Computed transverse speed of sound and Young's modulus of selected crystals that contain selenium

Values of transverse speed of sound and Young's modulus were computed with PET-OMat-S in UPET 0.3.1 for 16 crystals that contain selenium. They are listed below.

```
crystal              transverse speed of sound (km/s)  Young's modulus (GPa)
TlSe (I4/mcm)                                    1.00                   20.4
HgSe (P3_221)                                    1.03                   20.6
Cs3K3ZnSe4 (P6_3mc)                              1.37                   17.8
Y3Au3Se4S2 (R3)                                  1.41                   34.5
K6NbSbSe8 (R3)                                   1.50                   18.9
Hg7SeS6 (Imm2)                                   1.52                   44.8
Ag2PSe (R-3m)                                    1.58                   49.2
GaInSe3 (P6_3/mmc)                               1.69                   42.1
ZnCdHgSe3 (P3m1)                                 1.71                   47.0
Pb2SeS (P4/mmm)                                  1.79                   63.4
Cd6Te3Se2S (C2/m)                                1.84                   59.2
Cd3SeS2 (P3m1)                                   1.86                   45.3
InCuSe2 (Ima2)                                   1.91                   53.5
Ga2FeSe4 (I-42m)                                 2.05                   51.9
Hf5Se4 (I4/m)                                    2.12                  119.9
Zr6TeSe5 (P-62m)                                 3.23                  184.0
```

There is a tendency for the Young's modulus to be higher in crystals whose transverse speed of sound is higher. Ga2FeSe4 has a higher transverse speed of sound than Pb2SeS (2.05 km/s against 1.79 km/s), but its Young's modulus is lower (51.9 GPa against 63.4 GPa). Of all crystals in the table, Zr6TeSe5 has the highest Young's modulus, at 184.0 GPa. Cs3K3ZnSe4 has the lowest, at 17.8 GPa.